We calculated the density and lattice parameter a of 9 crystals of space group P6_3mc with AM05 as implemented in VASP 6.6.1, and the table that follows reports the values obtained. The mean atomic mass is included for comparison. It follows from the formula and is not an outcome of the calculations.

| crystal | mean atomic mass (u) | density (g/cm³) | a (Å) |
|---|---|---|---|
| ZnS | 49 | 4.171 | 3.7980 |
| ZnTe | 96 | 5.677 | 4.3009 |
| ZrC | 52 | 5.887 | 3.7691 |
| NaSnP | 58 | 3.757 | 3.8766 |
| SiC | 20 | 3.225 | 3.0777 |
| SnC | 65 | 6.763 | 3.5664 |
| CrRuCN | 45 | 8.394 | 2.7657 |
| HfC | 95 | 11.162 | 3.7678 |
| ScAuGe | 105 | 9.576 | 4.3152 |

Crystals with a larger lattice parameter a tend to have a higher mean atomic mass as well, although the trend is not strict. An exception to the trend appears when ZnS is compared with SnC. The lattice parameter a of ZnS, 3.7980 Å, is larger than that of SnC, 3.5664 Å, and still its mean atomic mass is lower, 49 u against 65 u. A second departure from this tendency appears for NaSnP and HfC: although NaSnP has the larger lattice parameter a (3.8766 Å against 3.7678 Å), its mean atomic mass of 58 u is lower than the 95 u found for HfC.